Below are 7 point defects in crystals that contain nickel. Their change in volume per atom and distance to the site's neighbours were computed at the SevenNet-l3i5 level with SevenNet.

```
crystal    crystal structure                      defect  change in volume (%)  mean distance to neighbours (Å)
Al5Ni2Ru3               P2/m                    11.1% Mn                −0.229                             2.75
AlNi               CsCl type  Co-doped, cell of 32 atoms                −0.113                             2.48
Fe2Ni                 I4/mmm                    11.1% Cu                 0.032                             2.55
CoNi2                 I4/mmm  Fe-doped, cell of 27 atoms                 0.401                             2.48
BaNiS2                P4/nmm                      25% Fe                 1.235                             2.33
NiSi                    Pnma                    6.25% Au                 2.644                             2.63
VNiSi                  P-62m                    11.1% Sb                 3.466                             2.57
```

The change in volume per atom ranges from −0.229 % for Al5Ni2Ru3 with 11.1% Mn to 3.466 % for VNiSi with 11.1% Sb. So VNiSi with 11.1% Sb has the largest value, and Al5Ni2Ru3 with 11.1% Mn has the smallest. Does the distance to the site's neighbours follow the change in volume per atom? For these crystals, no clear pattern emerges.